### Selected films that contain silicon and their calculated work function and mean nearest-neighbour distance

This table gives calculated values of the work function and mean nearest-neighbour distance for 13 films that contain silicon. The calculations used LDA and were carried out in the unnamed plane-wave code.

\begin{tabular}{lrrrr}
\hline
crystal & crystal structure & film & work function (eV) & mean nearest-neighbour distance (Å) \\
\hline
ZrTi2Ta3Si6(100) & – & 10 Å, Zr at the surface & 4.109 & 2.5531 \\
Ti2Ta3NbSi6(100) & – & 10 Å, Nb at the surface & 4.326 & 2.5403 \\
WMoSi4(010) & Cmmm & 11.7 Å & 4.605 & 2.5301 \\
Ti2Ta3WSi6(100) & – & 10 Å, W at the surface & 4.551 & 2.5069 \\
RuSi(001) & P2\_13 & 7.0 Å & 4.993 & 2.3937 \\
PdPtSi2(010) & Pmc2\_1 & 17.8 Å & 5.026 & 2.3870 \\
Pt2SiGe(010) & Pmc2\_1 & 6.0 Å & 5.027 & 2.3505 \\
Ni4Si2GeSn(100) & – & 9 Å, Sn at the surface & 4.539 & 2.3109 \\
TiCoNiSi6(100) & I4mm & 5.4 Å & 4.831 & 2.3059 \\
Ni2SiGe(100) & P2\_1 & 4.5 Å & 4.845 & 2.3000 \\
Ni4PtSi2Ge(100) & – & 9 Å, Pt at the surface & 5.303 & 2.2837 \\
Ni3SiGe2(100) & – & 8 Å, Si at the surface & 4.977 & 2.2809 \\
Ni4PdSi2Ge(100) & – & 9 Å, Pd at the surface & 5.101 & 2.2773 \\
\hline
\end{tabular}

Among the crystals in the table, Ni4PtSi2Ge(100) has the largest work function, at 5.303 eV, and ZrTi2Ta3Si6(100) has the smallest work function, at 4.109 eV. In general, the mean nearest-neighbour distance tends to be smaller where the work function is larger.

A counterexample is provided by RuSi(001) and Ni4Si2GeSn(100). With a work function of 4.993 eV, RuSi(001) exceeds the 4.539 eV of Ni4Si2GeSn(100) in this respect, yet its mean nearest-neighbour distance is larger: 2.3937 Å, as opposed to 2.3109 Å for Ni4Si2GeSn(100). Another exception concerns PdPtSi2(010), whose work function of 5.026 eV is larger than the 4.831 eV of TiCoNiSi6(100), while its mean nearest-neighbour distance of 2.3870 Å is nonetheless larger than the 2.3059 Å of TiCoNiSi6(100). A comparison of averages gives a mean work function of 4.329 eV for the 3 crystals that contain tantalum, against 4.925 eV for all other entries.